This page collects calculated densities of states near the Fermi level for 11 crystals of space group P-6m2. The calculations were carried out in the unnamed code at the r2SCAN level. The crystal structures had been relaxed with PBEsol before these calculations. The mean atomic mass is not a calculated result but follows from the formula.

\begin{tabular}{lrr}
\hline
crystal & DOS within 0.2 eV of the Fermi level (states/eV per atom) & mean atomic mass (u) \\
\hline
Y2CoNiO6 & 0.6 & 39 \\
HfWN2 & 0.1 & 98 \\
InCu4 & 0.3 & 74 \\
InPd4 & 1.1 & 108 \\
In2CuSnO6 & 0.1 & 51 \\
InAu4 & 0.3 & 181 \\
Mn2ZnCoGe2 & 0.5 & 63 \\
ZrHf5 & 0.7 & 164 \\
LaYAl6 & 0.3 & 49 \\
Na2VCS & 0.6 & 28 \\
VIn2CS & 0.4 & 65 \\
\hline
\end{tabular}

When the density of states near the Fermi level and the mean atomic mass are compared across the table, no consistent relation is found.